# Calculated volume per atom and lattice parameter c of crystals with the rutile structure

The table below lists the volume per atom and lattice parameter c of 13 crystals with the rutile structure, all calculated with HSE06 in the unnamed plane-wave code.

```
crystal  volume per atom (Å³)   c (Å)
SnO2                    12.02  3.1885
VO2                      9.72  2.8487
TiO2                    10.30  2.9439
Ti2N                    12.07  3.0007
RuSe2                   19.83  3.8314
TiSe2                   22.51  3.5456
SiO2                     7.75  2.6616
IrO2                    10.45  3.1340
RuS2                    16.95  3.6434
TiS2                    19.43  3.4068
RuO2                    10.20  3.0962
GeO2                     9.27  2.8621
CoGe2                   16.24  3.0671
```

The volume per atom ranges from 7.75 Å³ for SiO2 to 22.51 Å³ for TiSe2. There is a general tendency in the table for the volume per atom to be larger when the lattice parameter c is larger. SnO2 and CoGe2 go against this trend. SnO2 has the larger lattice parameter c of the two (3.1885 Å against 3.0671 Å), yet its volume per atom, 12.02 Å³, is smaller than that of CoGe2, 16.24 Å³. Another case of this kind is IrO2 compared with Ti2N. Although the lattice parameter c of IrO2 (3.1340 Å) is larger than that of Ti2N (3.0007 Å), the volume per atom of IrO2 (10.45 Å³) is smaller than that of Ti2N (12.07 Å³).